Calculated work function and density of states near the Fermi level of films that contain gold

The following table gives calculated values for the work function and density of states near the Fermi level of 7 films that contain gold. All values come from vdW-DF-cx calculations performed in SIESTA 5.4.2. All calculations start from geometries that had been relaxed with PBEsol.

```
crystal             crystal structure    film  work function (eV)  DOS within 0.2 eV of the Fermi level (states/eV per atom)
CoCu2Au3Sn6(10-10)              P-3m1   7.2 Å               4.203                                                        0.6
AuPdSn8(010)                     C222  11.5 Å               3.970                                                        0.4
Ni2AuSn(001)                     Cmcm   8.6 Å               4.655                                                        0.7
Ba2AuPtAs2(11-20)               P-6m2   8.8 Å               3.174                                                        0.6
CuAu2Sn3(10-10)                 P-3m1   7.4 Å               4.181                                                        0.5
AlAuTe2(11-20)                    R3m   6.7 Å               4.685                                                        0.3
LaAl3Au(100)                     I4mm   6.5 Å               3.658                                                        0.6
```

The extremes of the density of states near the Fermi level in this set are Ni2AuSn(001), at 0.7 states/eV per atom, and AlAuTe2(11-20), at 0.3 states/eV per atom, the former being the highest and the latter the lowest. Knowing the work function of a crystal in the table gives little indication of its density of states near the Fermi level. With work functions of 4.655 eV and 4.685 eV, Ni2AuSn(001) and AlAuTe2(11-20) are almost alike in this respect, whereas their densities of states near the Fermi level, 0.7 states/eV per atom and 0.3 states/eV per atom, are clearly apart.